**The distance to the site's neighbours, change in volume per atom and maximum gap near the Fermi level of aluminium-doped crystals**

In the table I have put together the distance to the site's neighbours, change in volume per atom and maximum gap near the Fermi level of 8 aluminium-doped crystals. I calculated every value myself in VASP at the PBEsol level.

| crystal | crystal structure | defect | mean distance to neighbours (Å) | change in volume (%) | max. gap near the Fermi level (eV) |
|---|---|---|---|---|---|
| ZnCdTe2 | P3m1 | Al-doped, +1.5% biaxial strain in the (0001) plane, cell of 36 atoms | 2.705 | 0.102 | 0.6 |
| CdTe | wurtzite | Al-doped, cell of 36 atoms | 2.681 | 0.022 | 0.7 |
| CdPb3Se4 | R-3m | Al-doped, cell of 32 atoms | 2.656 | −1.810 | 0.2 |
| ZnSe | wurtzite | Al-doped, cell of 36 atoms | 2.434 | 1.385 | 1.2 |
| Zn2Sn3O8 | P6_3mc | Al-doped, cell of 26 atoms | 1.863 | 0.603 | 1.1 |
| MgZn7O8 | P3m1 | Al-doped, cell of 48 atoms | 1.807 | −0.044 | 0.5 |
| MgZnO2 | C2 | Al-doped, cell of 36 atoms | 1.806 | 0.121 | 1.7 |
| MgZn3O4 | P3m1 | Al-doped, −2% biaxial strain in the (0001) plane, cell of 32 atoms | 1.803 | 0.032 | 1.1 |

- Of all the crystals in the table, Al-doped ZnSe has the largest change in volume per atom (1.385 %) and Al-doped CdPb3Se4 the smallest (−1.810 %).
- When I compared the maximum gap near the Fermi level with the change in volume per atom, a larger maximum gap near the Fermi level was most of the time linked to a larger change in volume per atom.
- An example that breaks the pattern is Al-doped CdTe compared with Al-doped ZnCdTe2. Its maximum gap near the Fermi level (0.7 eV) is larger than that of Al-doped ZnCdTe2 (0.6 eV), and still its change in volume per atom (0.022 %) is smaller than the 0.102 % of Al-doped ZnCdTe2.
- The 3 crystals that contain cadmium have a mean change in volume per atom of −0.562 %, while the others have a mean of 0.419 %.